**Crystals with the Heusler structure: lattice parameter a and minimum optical phonon frequency**

Here are 10 crystals with the Heusler structure, each with its lattice parameter a and minimum optical phonon frequency. None of these numbers is measured. They come from MACE-MPA-0 calculations that I ran in MACE 0.3.16.

```
crystal,a (Å),min. optical phonon at Γ (cm⁻¹)
ZrFe2C,5.66,-341.2
Li2SnPb,7.04,54.2
Ga2AuPd,6.41,56.8
TiAlW2,6.29,69.1
LiCdAg2,6.63,82.3
Ni2SiGe,5.80,82.3
MnCd2Rh,6.51,112.0
NaLi2Sb,6.84,128.5
AlCu2Au,6.09,144.3
MnCo2Ge,5.74,207.7
```

I looked for a link between the minimum optical phonon frequency and the lattice parameter a in these crystals and did not find a clear one.

In the phonon table, a negative frequency marks an imaginary one, and it tells me that the structure is not stable in this form.